For 7 crystals of space group R-3m that contain fluorine, the formation energy and net spin moment per atom were calculated with r2SCAN, using VASP, and are collected in the following table. The mean atomic mass is not a result of the calculations but follows directly from the formula.

```
crystal      formation energy (eV/atom)  net moment per atom (μB)  mean atomic mass (u)
CaCoF6                           -2.673                       0.6                 26.62
BaCoF6                           -2.803                       0.6                 38.78
SrCoF6                           -2.761                       0.6                 32.57
Cs4MnNi3F12                      -2.708                       0.6                 49.53
Cs4Ni3HgF12                      -2.515                       0.3                 56.81
Cs4CdNi3F12                      -2.646                       0.3                 52.41
MnTl4SnF12                       -2.448                       0.2                 67.73
```

The formation energy ranges from -2.803 eV/atom for BaCoF6 to -2.448 eV/atom for MnTl4SnF12. A tendency can be seen for the formation energy to be lower where the net spin moment per atom is larger.